Crystals of space group C2 that contain germanium compared by formation energy, lattice parameter b, lattice parameter c and volume per atom

For 6 crystals of space group C2 that contain germanium, the formation energy, lattice parameter b, lattice parameter c and volume per atom listed here come from calculations with r2SCAN+rVV10, carried out in the unnamed code.

| crystal | formation energy (eV/atom) | b (Å) | c (Å) | volume per atom (Å³) |
|---|---|---|---|---|
| Li4GeCO6 | -2.023 | 5.305 | 5.59 | 9.6 |
| ZrRuSi2Ge2 | -0.251 | 8.486 | 5.07 | 15.2 |
| ZrPdSi2Ge2 | -0.157 | 8.259 | 5.26 | 16.4 |
| ZrPtSi2Ge2 | -0.142 | 8.157 | 5.26 | 16.4 |
| ZrNiSi2Ge2 | -0.038 | 8.274 | 5.07 | 15.6 |
| ZrCoSi2Ge2 | -0.001 | 8.320 | 5.03 | 15.2 |

In most cases, the crystals with the larger lattice parameter c turn out to be the ones with the lower formation energy. Not every crystal follows suit. Although ZrPtSi2Ge2 exceeds ZrRuSi2Ge2 in lattice parameter c, with 5.26 Å against 5.07 Å, its formation energy of -0.142 eV/atom is higher than that of ZrRuSi2Ge2, which is -0.251 eV/atom. When only one element changes, down a group of the periodic table, the formation energy goes up at some steps and down at others: ZrNiSi2Ge2 -0.038 eV/atom, ZrPdSi2Ge2 -0.157 eV/atom, ZrPtSi2Ge2 -0.142 eV/atom.